### Crystals of space group Pm-3m that contain germanium: shear modulus, longitudinal speed of sound, density and transverse speed of sound

For 7 crystals of space group Pm-3m that contain germanium we calculated the shear modulus, longitudinal speed of sound, density and transverse speed of sound with PBE in GPAW 26.7.0. The values are set out in the following table.

| crystal | shear modulus (GPa) | longitudinal speed of sound (km/s) | density (g/cm³) | transverse speed of sound (km/s) |
|---|---|---|---|---|
| Ge | 23.79 | 4.1 | 6.061 | 1.980 |
| GePb3Se4 | 29.01 | 3.4 | 7.401 | 1.980 |
| Sc3GaGe | 36.57 | 5.4 | 3.650 | 3.165 |
| Ge3PbSe4 | 37.04 | 4.1 | 6.237 | 2.437 |
| Sc3AlGe | 38.11 | 6.0 | 3.085 | 3.515 |
| Ge4Te3S | 42.28 | 4.3 | 5.754 | 2.711 |
| Ge4TeS3 | 45.03 | 4.9 | 4.842 | 3.050 |

For density, the extremes are GePb3Se4 at 7.401 g/cm³ and Sc3AlGe at 3.085 g/cm³, the former being the highest and the latter the lowest in the table. The data suggest that the longitudinal speed of sound is generally lower for crystals with a higher density.